The table below covers 12 crystals of three elements. For each one it gives the shear modulus and longitudinal speed of sound as I computed them with r2SCAN in the unnamed plane-wave code.

| crystal | structure | shear modulus (GPa) | longitudinal speed of sound (km/s) |
|---|---|---|---|
| GaInSe3 | R32 | 19.91 | 4.0 |
| La4Mg3Zn | Im-3m | 22.23 | 3.7 |
| GaInP2 | Cm | 43.91 | 5.5 |
| Ge3Se2S | Immm | 47.48 | 4.9 |
| TiPdSi | half-Heusler | 63.66 | 6.3 |
| Ti2NbPt | Heusler | 65.38 | 5.2 |
| AlGaO3 | cubic perovskite | 75.90 | 7.6 |
| GaRh5P | P4/mmm | 87.65 | 5.8 |
| TaNbP2 | Imm2 | 112.52 | 6.3 |
| Si5GeN8 | I-4 | 154.41 | 10.9 |
| Ta5Mo3N8 | Amm2 | 193.14 | 6.9 |
| TiNbB4 | P6/mmm | 249.58 | 10.3 |

As a rough trend, the entries with a higher shear modulus also have a higher longitudinal speed of sound. It doesn't hold for every pair. For TaNbP2 I get a shear modulus of 112.52 GPa and a longitudinal speed of sound of 6.3 km/s, for AlGaO3 a shear modulus of 75.90 GPa and a longitudinal speed of sound of 7.6 km/s, so TaNbP2 has the higher shear modulus but its longitudinal speed of sound is lower. Of all the entries, TiNbB4 comes out with the highest shear modulus (249.58 GPa), while the lowest shear modulus belongs to GaInSe3 (19.91 GPa).